**Crystals of space group P6/mmm: calculated maximum zone-centre phonon frequency without LO shift, minimum optical phonon frequency and volume per atom**

Here I report calculated maximum zone-centre phonon frequency without LO shift, minimum optical phonon frequency and volume per atom for 10 crystals of space group P6/mmm. All values come from PET-MAD-S 1.6 calculations carried out in UPET.

| crystal | max. phonon at Γ, no LO shift (cm⁻¹) | min. optical phonon at Γ (cm⁻¹) | volume per atom (Å³) |
|---|---|---|---|
| Li2Pd | 475.9 | -127 | 13.644 |
| LuB2 | 631.4 | 335 | 11.026 |
| ZrB2 | 676.3 | 422 | 10.263 |
| TiB2 | 807.5 | 493 | 8.543 |
| HfB2 | 753.1 | 425 | 9.775 |
| Ta | 146.3 | -117 | 18.239 |
| Nb4Cu3 | 300.8 | 109 | 15.302 |
| Li2Ag | 398.4 | -124 | 15.919 |
| BaBi2 | 82.6 | 14 | 40.114 |
| MoB2 | 843.4 | 313 | 8.757 |

The minimum optical phonon frequency ranges from -127 cm⁻¹ for Li2Pd to 493 cm⁻¹ for TiB2. As a rule, though not without exceptions, the crystals with a larger volume per atom are those whose minimum optical phonon frequency is lower. An exception is found for BaBi2 and Li2Pd: the volume per atom of BaBi2 is larger (40.114 Å³ against 13.644 Å³), yet its minimum optical phonon frequency is higher (14 cm⁻¹ against -127 cm⁻¹). ZrB2 and MoB2 form a further counterexample. Here ZrB2 has the larger volume per atom, 10.263 Å³ compared with 8.757 Å³ for MoB2, whereas its minimum optical phonon frequency, 422 cm⁻¹, is higher than the 313 cm⁻¹ found for MoB2. Averaged over the 5 crystals that contain boron, the minimum optical phonon frequency is 398 cm⁻¹. The remaining crystals average -49 cm⁻¹. The series TiB2 493 cm⁻¹, ZrB2 422 cm⁻¹, HfB2 425 cm⁻¹ shows a minimum optical phonon frequency that changes direction along the group.

The table lists the computed phonon frequencies, with imaginary ones written as negative values. A structure with such a frequency is not stable in the form I considered.